Table of longitudinal speed of sound, Poisson's ratio and transverse speed of sound for crystals of four elements

I have now computed longitudinal speed of sound, Poisson's ratio and transverse speed of sound for 17 crystals of four elements with PBEsol, running the unnamed code, and the results are collected in the following table.

| crystal | structure | longitudinal speed of sound (km/s) | Poisson's ratio | transverse speed of sound (km/s) |
|---|---|---|---|---|
| Li2NbVO6 | P4/m | 8.601 | 0.226 | 5.12 |
| TiVWSi6 | P2 | 7.925 | 0.181 | 4.95 |
| Al5GaP3N3 | P3m1 | 7.846 | 0.289 | 4.28 |
| NbAlPC | P3m1 | 6.896 | 0.343 | 3.37 |
| MgZnIn4O8 | F-43m | 5.970 | 0.320 | 3.07 |
| Ca6Ge2SO | C2/m | 5.195 | 0.296 | 2.80 |
| Al5Ga3Sb4As4 | Cm | 4.628 | 0.271 | 2.60 |
| GaIn3As2P2 | P-4m2 | 4.543 | 0.284 | 2.50 |
| Cd2SiGeAs4 | I-4 | 4.424 | 0.293 | 2.39 |
| Zn2AlAgSe4 | I-42m | 4.276 | 0.336 | 2.13 |
| ScPSe2S2 | C2 | 3.725 | 0.267 | 2.10 |
| NaLiAg2Cl4 | Pmm2 | 3.723 | 0.360 | 1.74 |
| Mg3Zn2Hg3Se8 | Cmm2 | 3.631 | 0.353 | 1.73 |
| Mg2Cd2Te3S | Cm | 3.610 | 0.351 | 1.73 |
| ThNaCuS3 | Cmcm | 3.454 | 0.295 | 1.86 |
| NaLiGa2Se4 | C222_1 | 3.064 | 0.351 | 1.47 |
| CsRb3Pb4Br12 | Pm | 2.223 | 0.302 | 1.18 |

I find the highest longitudinal speed of sound for Li2NbVO6, at 8.601 km/s, and the lowest longitudinal speed of sound for CsRb3Pb4Br12, at 2.223 km/s. As far as I can see, the longitudinal speed of sound tends to follow the transverse speed of sound: where the transverse speed of sound is higher, the longitudinal speed of sound is usually higher too. The trend fails for ThNaCuS3 and Mg3Zn2Hg3Se8. ThNaCuS3 leads in transverse speed of sound, 1.86 km/s to 1.73 km/s, and yet its longitudinal speed of sound of 3.454 km/s is lower than the 3.631 km/s of Mg3Zn2Hg3Se8. I split the table: the mean longitudinal speed of sound is 6.589 km/s for the 3 crystals that contain oxygen and 4.569 km/s for the remaining ones.